### Table: band gaps of crystals of space group Pmm2

Values of band gaps were calculated for 7 crystals of space group Pmm2 using PBE+U in VASP and are tabulated here. Before the present calculations, each structure was relaxed with PBE. The column for mean atomic mass is derived from the formula of each crystal and involves no calculation.

```
crystal    band gap (eV)  mean atomic mass (u)
ZrHf2NbO8          0.000                 55.76
ZrHf2VO8           0.417                 52.26
Ta3SbO10           0.827                 58.90
ZrHf2GeO8          1.037                 54.07
Ta3VO10            1.177                 53.84
ZrHf2SiO8          1.685                 50.36
Ta3NbO10           1.786                 56.84
```

Of the crystals in the table, Ta3NbO10 has the largest band gap, at 1.786 eV, and ZrHf2NbO8 has the smallest band gap, at 0.000 eV. No consistent trend links the band gap to the mean atomic mass across these crystals.